### Electron affinity, ionisation energy and band gap of films that contain indium

The table lists electron affinity, ionisation energy and band gap for 6 films that contain indium. All values were calculated with revPBE+D3(BJ) in SIESTA 5.4.2. Structure relaxation used a different method: PBE.

```
crystal              crystal structure    film  electron affinity (eV)  ionisation energy (eV)  band gap (eV)
Ga2In3Sb4As(11-20)                 R3m   6.8 Å                   4.097                     4.5           0.39
Al2In3Sb3As2(11-20)                R3m   6.7 Å                   4.262                     4.7           0.44
InN(10-10)                    wurtzite   9.3 Å                   4.437                     4.9           0.49
InHO2(110)                      Pmn2_1  13.6 Å                   4.907                     6.3           1.38
InCuSeS(010)                        Cc   4.0 Å                   3.653                     5.2           1.55
In2SbP(11-20)                     P3m1   4.4 Å                   3.276                     5.0           1.75
```

In2SbP(11-20) has the largest band gap in the table: 1.75 eV. Ga2In3Sb4As(11-20) has the smallest: 0.39 eV. The band gap and the ionisation energy tend to rise together. Crystals with a larger band gap mostly have a higher ionisation energy. Compare In2SbP(11-20) with InHO2(110). The band gap of In2SbP(11-20) is larger, at 1.75 eV against 1.38 eV. The ionisation energy of In2SbP(11-20) is lower, at 5.0 eV against 6.3 eV. This breaks the trend.